For 10 crystals of space group R-3m, the density and mean nearest-neighbour distance were calculated with PBE using CP2K. The results are tabulated below. The mean atomic mass was added from the formula and did not come from the calculations.

```
crystal      density (g/cm³)  mean nearest-neighbour distance (Å)  mean atomic mass (u)
AgHF2                   4.04                               1.4955                  36.7
ZrSiO4                  5.22                               1.9654                  30.6
LiRhO2                  5.95                               2.1200                  35.5
Sc3AlN4                 4.21                               2.1940                  27.2
Y3AlN4                  5.48                               2.3462                  43.7
HfNiSi4                 6.18                               2.3969                  58.3
TiNb3Al4Ru8             8.76                               2.6522                  77.7
NbW                    13.16                               2.8099                 138.4
CdSn3S4                 5.09                               2.8821                  74.6
PbSnS2                  6.16                               2.9594                  97.5
```

Crystals with a higher density mostly had a higher mean atomic mass as well. One case ran the other way: LiRhO2, with the higher density (5.95 g/cm³ against 5.09 g/cm³ for CdSn3S4), had a mean atomic mass of 35.5 u, lower than the 74.6 u of CdSn3S4. Although the atoms of CdSn3S4 were heavier on average, it was the less dense of the two. Its volume per atom was 24.359 Å³, compared with 9.896 Å³ for LiRhO2, and density is mean atomic mass divided by volume per atom. That explained it fully. Another exception was found for ZrSiO4 and AgHF2. ZrSiO4 showed a higher density than AgHF2, 5.22 g/cm³ against 4.04 g/cm³, while its mean atomic mass was lower, 30.6 u against 36.7 u. AgHF2 had heavier atoms than ZrSiO4 and was still less dense. This followed entirely from the larger volume per atom, 15.080 Å³ compared with 9.726 Å³, since density is mean atomic mass over volume per atom. The density ranged from 4.04 g/cm³ for AgHF2 up to 13.16 g/cm³ for NbW. PBE was expected to overestimate volumes slightly, which lowers the densities slightly.